### Calculated volume per atom, formation energy and density for crystals that contain silicon

For 7 crystals that contain silicon, the volume per atom, formation energy and density were calculated with PET-OMAD-S using UPET, and the results are collected in the table below. Unlike the other columns, the mean atomic mass was not calculated. It is fixed by the formula of each crystal.

| crystal | structure | volume per atom (Å³) | formation energy (eV/atom) | mean atomic mass (u) | density (g/cm³) |
|---|---|---|---|---|---|
| Si2Ge3Sn3 | Pmm2 | 26.2 | 0.0930 | 78.77 | 4.995 |
| BaCaAu2Si2 | Pmm2 | 24.0 | -0.6223 | 104.59 | 7.241 |
| Hf2Si | I4/mcm | 18.2 | -0.7973 | 128.35 | 11.696 |
| Si2C | C222_1 | 12.1 | 0.3346 | 22.73 | 3.107 |
| ZrHf2Si3N8 | P1 | 11.6 | -1.2654 | 46.04 | 6.593 |
| Si7PbC8 | F-43m | 11.2 | 0.0638 | 31.24 | 4.629 |
| Zn2SiGeN4 | P2_1 | 10.8 | -0.6312 | 35.94 | 5.536 |

On the whole, the density is lower where the formation energy is higher. The trend does not hold everywhere. Compare Si2Ge3Sn3 and Si7PbC8, with a formation energy of 0.0930 eV/atom and 0.0638 eV/atom respectively. Although Si2Ge3Sn3 has the higher formation energy, its density of 4.995 g/cm³ is higher than the 4.629 g/cm³ found for Si7PbC8. The formation energy ranges from -1.2654 eV/atom for ZrHf2Si3N8 to 0.3346 eV/atom for Si2C. Bear in mind that these calculations say nothing about whether every crystal here can be synthesised. Some are known only as computed structures.